**Table of crystals of space group P6_3 with their band gap on the k-point mesh, formation energy and lattice parameter a**

Below you'll find band gap on the k-point mesh, formation energy and lattice parameter a for 9 crystals of space group P6_3. These are calculated values (PBE, run in VASP). Gaps under 0.1 eV are given as zero. The mean atomic mass doesn't come out of the calculations at all. It is fixed by the formula.

\begin{tabular}{lrrrr}
\hline
crystal & gap on the k-point mesh (eV) & mean atomic mass (u) & formation energy (eV/atom) & a (Å) \\
\hline
Tb3CoGeSe7 & 0.20 & 96.76 & -1.480 & 10.09 \\
Nd3GaNiSe7 & 0.65 & 92.83 & -1.601 & 10.25 \\
Nd3CrFeSe7 & 0.00 & 91.11 & -1.551 & 10.31 \\
Er3CrFeS7 & 0.31 & 69.50 & -1.662 & 9.31 \\
Sm3GaCoS7 & 0.00 & 67.01 & -1.762 & 9.70 \\
Tb3AlNiS7 & 0.83 & 65.57 & -1.856 & 9.58 \\
Sm3MnAlS7 & 1.09 & 63.12 & -1.929 & 9.87 \\
Nd3AlNiS7 & 0.86 & 61.90 & -1.860 & 9.86 \\
Sm3CrBeS7 & 1.16 & 61.38 & -1.888 & 9.76 \\
\hline
\end{tabular}

The formation energy and the band gap on the k-point mesh tend to move in opposite directions here. Where the formation energy is higher, the band gap on the k-point mesh is usually smaller. It doesn't hold for Nd3GaNiSe7 and Sm3GaCoS7. With -1.601 eV/atom against -1.762 eV/atom, Nd3GaNiSe7 has the higher formation energy of the two, yet its band gap on the k-point mesh (0.65 eV) is larger than that of Sm3GaCoS7 (0.00 eV). For the 3 crystals that contain aluminium, the mean band gap on the k-point mesh is 0.93 eV. For all the others it is 0.39 eV.